These are my vdW-DF2 results from SIESTA 5.4.2 for 8 films that contain silicon, listing the work function and density of states near the Fermi level of each. The structures were relaxed beforehand with PBEsol, not with the method used for these values.

| crystal | crystal structure | film | work function (eV) | DOS within 0.2 eV of the Fermi level (states/eV per atom) |
|---|---|---|---|---|
| ZrCo2Si2(100) | I4/mmm | 3.7 Å | 4.5 | 0.9 |
| TiSiGe(001) | C2/c | 4.3 Å | 3.8 | 0.8 |
| TiWSi4(110) | F222 | 4.0 Å | 4.2 | 0.6 |
| TiTa2Si6(001) | C222 | 13.1 Å | 4.0 | 0.6 |
| CoNiSi2(001) | P2_1 | 13.3 Å | 4.8 | 0.5 |
| NiSi(001) | P2_13 | 4.5 Å | 4.7 | 0.4 |
| NiPdSi2(010) | Pmn2_1 | 10.7 Å | 4.8 | 0.3 |
| NiSi2(311) | fluorite | 8.1 Å | 5.0 | 0.3 |

I see a tendency for a higher density of states near the Fermi level to come with a smaller work function, with a few entries that don't follow it. I'd point to ZrCo2Si2(100) and TiTa2Si6(001) as one exception. The density of states near the Fermi level is 0.9 states/eV per atom for ZrCo2Si2(100) and 0.6 states/eV per atom for TiTa2Si6(001), while the work function is 4.5 eV for ZrCo2Si2(100) and 4.0 eV for TiTa2Si6(001), so the work function of ZrCo2Si2(100) is larger despite its higher density of states near the Fermi level. The 4 crystals that contain nickel have a mean density of states near the Fermi level of 0.4 states/eV per atom, the others one of 0.7 states/eV per atom.